Computed maximum atomic spin moment and maximum gap near the Fermi level of point defects in crystals that contain germanium

The table lists the maximum atomic spin moment and maximum gap near the Fermi level of 11 point defects in crystals that contain germanium, calculated with PBEsol in GPAW.

| crystal | crystal structure | defect | max. spin moment of an atom (μB) | max. gap near the Fermi level (eV) |
|---|---|---|---|---|
| Mg2TiGeO6 | R3 | Mg-on-Ge antisite, cell of 40 atoms | 0.149 | 3.28 |
| Si2GeN4 | Cc | Si vacancy (site 2 of 2), cell of 27 atoms | 0.244 | 2.37 |
| SiGeO4 | C222_1 | Sb-doped, cell of 24 atoms | 0.181 | 2.21 |
| Si5GeN8 | I-4 | N interstitial, cell of 29 atoms | 0.182 | 1.63 |
| Ge2SiN4 | I-42d | 25% In | 0.076 | 1.58 |
| Si3Ge3N8 | C2 | C-doped, cell of 28 atoms | 0.222 | 1.56 |
| SiGeSn2O8 | Cmm2 | Sn vacancy (site 2 of 2), cell of 23 atoms | 0.385 | 1.36 |
| Ge3N4 | Fd-3m | 16.7% In | 0.076 | 1.34 |
| HfSiGeSnO8 | Imm2 | Bi-doped, cell of 48 atoms | 0.181 | 1.02 |
| GeO2 | rutile | N-doped, cell of 24 atoms | 0.299 | 0.59 |
| K2GeAs2 | Ibam | As vacancy, cell of 29 atoms | 0.071 | 0.46 |

These results do not tie the maximum atomic spin moment to the maximum gap near the Fermi level in any consistent way. The maximum gap near the Fermi level hardly separates Ge2SiN4 with 25% In (1.58 eV) from C-doped Si3Ge3N8 (1.56 eV), while the maximum atomic spin moment does: 0.076 μB against 0.222 μB. The Mg-on-Ge antisite in Mg2TiGeO6 tops the table in maximum gap near the Fermi level with 3.28 eV. The As vacancy in K2GeAs2 sits at the bottom with 0.46 eV.